Listed below are 8 silicon-doped crystals that contain oxygen together with their maximum atomic spin moment and maximum gap near the Fermi level. These values were obtained from calculations with PBEsol performed in VASP.

```
crystal    crystal structure                      defect  max. spin moment of an atom (μB)  max. gap near the Fermi level (eV)
CaFeP2O7                 P-1  Si-doped, cell of 44 atoms                             3.751                                 0.6
MgAl2O4                  R3m  Si-doped, cell of 28 atoms                             0.288                                 1.9
BaSb2O6                P-31m  Si-doped, cell of 27 atoms                             0.132                                 2.7
HfCdAs2O8              I-4m2  Si-doped, cell of 36 atoms                             0.144                                 2.8
KPTeH2O3                  Cm  Si-doped, cell of 32 atoms                             0.176                                 2.9
Na3InP2O8               C2/m  Si-doped, cell of 56 atoms                             0.372                                 3.3
BaZrP2O8               P-3m1  Si-doped, cell of 36 atoms                             0.343                                 3.9
Li2PNO2               Cmc2_1  Si-doped, cell of 36 atoms                             0.226                                 5.5
```

No clear relation between the maximum atomic spin moment and the maximum gap near the Fermi level was evident in this table. The maximum gap near the Fermi level was largest for Si-doped Li2PNO2, at 5.5 eV, and smallest for Si-doped CaFeP2O7, at 0.6 eV.